The table below lists elastic constant C12, lattice parameter a and transverse speed of sound for 8 crystals of space group Pa-3, calculated with SevenNet-0 in SevenNet.

```json
[
  {"crystal": "NiAs2", "C12 (GPa)": 98, "a (Å)": 5.791, "transverse speed of sound (km/s)": 1.810},
  {"crystal": "TiO2", "C12 (GPa)": 155, "a (Å)": 4.880, "transverse speed of sound (km/s)": 4.661},
  {"crystal": "PdSe2", "C12 (GPa)": 68, "a (Å)": 6.242, "transverse speed of sound (km/s)": 0.866},
  {"crystal": "RuO2", "C12 (GPa)": 222, "a (Å)": 4.898, "transverse speed of sound (km/s)": 3.311},
  {"crystal": "PtAs2", "C12 (GPa)": 113, "a (Å)": 6.059, "transverse speed of sound (km/s)": 1.603},
  {"crystal": "PdAs2", "C12 (GPa)": 102, "a (Å)": 6.096, "transverse speed of sound (km/s)": 1.319},
  {"crystal": "IrO2", "C12 (GPa)": 216, "a (Å)": 4.934, "transverse speed of sound (km/s)": 2.799},
  {"crystal": "PdTe2", "C12 (GPa)": 66, "a (Å)": 6.691, "transverse speed of sound (km/s)": 0.908}
]
```

In most cases, the crystal with the higher transverse speed of sound has the smaller lattice parameter a. The tendency breaks for PdTe2 and PdSe2. Although the transverse speed of sound of PdTe2 (0.908 km/s) is higher than that of PdSe2 (0.866 km/s), the lattice parameter a of PdTe2 (6.691 Å) is larger than that of PdSe2 (6.242 Å).